### Selenium vacancies: defect formation energy and gap between filled and empty levels

For 14 selenium vacancies, the defect formation energy and gap between filled and empty levels were calculated with PBE+D3(BJ) using VASP. The results are collected in the following table.

| crystal | crystal structure | defect | defect formation energy (eV) | gap between filled and empty levels (eV) |
|---|---|---|---|---|
| PtSn3Se8 | P2/m | Se vacancy (site 3 of 4), cell of 23 atoms | 1.46 | 0.349 |
| HfSe2 | CdI2 type | Se vacancy, +1.5% biaxial strain in the (0001) plane, cell of 26 atoms | 1.53 | 0.000 |
| Ga2In2TeSe3 | P3m1 | Se vacancy (site 2 of 3), −3% biaxial strain in the (0001) plane, cell of 31 atoms | 1.87 | 0.000 |
| ZnSnTeSe | R3m | Se vacancy, cell of 27 atoms | 2.12 | 0.113 |
| Mo2SeS3 | P3m1 | Se vacancy, cell of 23 atoms | 2.74 | 0.231 |
| Ga6In2Se5S3 | P3m1 | Se vacancy (site 5 of 5), cell of 47 atoms | 2.81 | 0.493 |
| Ga7InSe7S | P3m1 | Se vacancy (site 4 of 7), cell of 47 atoms | 2.88 | 0.368 |
| Ga4TeSeS2 | R3m | Se vacancy, cell of 31 atoms | 2.88 | 0.000 |
| Ga2In2Se3S | P3m1 | Se vacancy (site 3 of 3), cell of 31 atoms | 2.99 | 0.185 |
| WMoSe4 | P-6m2 | Se vacancy (next to 3 Mo), −1.2% biaxial strain in the (0001) plane, cell of 23 atoms | 3.00 | 0.300 |
| ZrHfSe4 | P-3m1 | Se vacancy (site 1 of 4), cell of 35 atoms | 3.14 | 0.000 |
| ZrHf3Se3S5 | Pm | Se vacancy (site 3 of 3), cell of 35 atoms | 3.17 | 0.000 |
| Mo4TeSe7 | P3m1 | Se vacancy (site 3 of 7), cell of 35 atoms | 3.19 | 0.125 |
| Al4Se3S | P3m1 | Se vacancy (site 1 of 3), cell of 31 atoms | 3.24 | 0.739 |

Among the entries, the Se vacancy in Al4Se3S has the highest defect formation energy, at 3.24 eV, and the Se vacancy in PtSn3Se8 has the lowest defect formation energy, at 1.46 eV. For the crystals considered here, the defect formation energy and the gap between filled and empty levels vary largely independently of each other. The crystals the Se vacancy in Mo4TeSe7 and the Se vacancy in Al4Se3S have nearly the same defect formation energy (3.19 eV and 3.24 eV) but clearly different values of gap between filled and empty levels (0.125 eV and 0.739 eV). Separating out the 7 crystals that contain sulfur gives a mean defect formation energy of 2.96 eV for this subset and 2.33 eV for the others.